## Mean nearest-neighbour distance, formation energy and density of crystals that contain indium

The table lists the mean nearest-neighbour distance, formation energy and density of 14 crystals that contain indium, calculated with PBEsol in the unnamed plane-wave code. Mean atomic masses come from the chemical formulas, not from the calculations. Whether every one of these crystals can actually be made is not settled by such calculations. Some of them exist only on paper.

```
crystal,structure,mean nearest-neighbour distance (Å),formation energy (eV/atom),mean atomic mass (u),density (g/cm³)
Al3GaIn2N6,P3m1,1.94,-0.738,39,5.26
ScGa2InO6,Imm2,1.98,-2.266,40,5.82
YAl2InN4,P-42m,2.00,-0.977,39,4.90
InCu2BS4,I-4,2.09,-0.447,48,4.64
InWO3,cubic perovskite,2.14,-1.621,69,9.26
YInO3,R3c,2.15,-2.601,50,6.20
In2O3,P-4m2,2.19,-1.294,56,6.56
Y3InO6,Pc,2.19,-3.084,48,5.90
Al3InCo2Ni2,I4mm,2.48,-0.434,54,7.24
In2SbP,P3m1,2.62,-0.086,96,5.33
In3Ag5Se4,Cm,2.62,-0.059,100,7.28
GaInSb2,R-3m,2.89,0.022,107,7.04
MgZnIn3Cd3,P1,3.03,0.019,96,7.40
In5Sn,R32,3.27,0.007,115,7.41
```

- As the formation energy rises, the mean nearest-neighbour distance mostly rises too, though not in every case.
- Compare Al3GaIn2N6 and Y3InO6: Al3GaIn2N6 has the higher formation energy, −0.738 eV/atom against −3.084 eV/atom, yet its mean nearest-neighbour distance of 1.94 Å is smaller than the 2.19 Å found for Y3InO6.
- Taken as a group, the 5 crystals that contain oxygen have a mean formation energy of −2.173 eV/atom, while the others have one of −0.299 eV/atom.
- In this set, the formation energy is highest for GaInSb2 (0.022 eV/atom) and lowest for Y3InO6 (−3.084 eV/atom).